# Films with (110) faces: minimum direct gap and ionisation energy

Listed below are 11 films with (110) faces together with their minimum direct gap and ionisation energy, as calculated in CP2K at the PBE+D3(BJ) level. We take the structures as relaxed with PBE, a separate method from the one behind the tabulated values.

| crystal | crystal structure | film | minimum direct gap (eV) | ionisation energy (eV) |
|---|---|---|---|---|
| SiO2(110) | I-4 | 12.5 Å | 3.73 | 8.1 |
| SrCa2F6(110) | Immm | 13.0 Å | 6.60 | 7.8 |
| CsKSnCl6(110) | F-43m | 7.4 Å | 2.71 | 7.2 |
| Al3PN2(110) | Cmc2_1 | 10.1 Å | 2.48 | 5.8 |
| GaN(110) | zinc blende | 6.4 Å | 1.68 | 5.7 |
| InP(110) | zinc blende | 4.2 Å | 1.85 | 5.5 |
| BAs(110) | zinc blende | 20.4 Å | 1.57 | 5.0 |
| TlAs(110) | – | 9 Å, As at the surface | 0.28 | 4.7 |
| Ga5Sb3As2(110) | – | 11 Å, As at the surface | 0.47 | 4.6 |
| Ba2S3(110) | I4_1md | 4.3 Å | 1.81 | 4.3 |
| Ga5Bi2Sb3(110) | – | 11 Å, Bi at the surface | 0.53 | 4.1 |

The highest ionisation energy in the table belongs to SiO2(110), at 8.1 eV, and the lowest to Ga5Bi2Sb3(110), at 4.1 eV. There is a tendency, rather than a strict rule, for a larger minimum direct gap to accompany a higher ionisation energy. The trend does not hold for Ba2S3(110) and BAs(110). Although the minimum direct gap of Ba2S3(110) is larger (1.81 eV against 1.57 eV), its ionisation energy of 4.3 eV is lower than the 5.0 eV of BAs(110).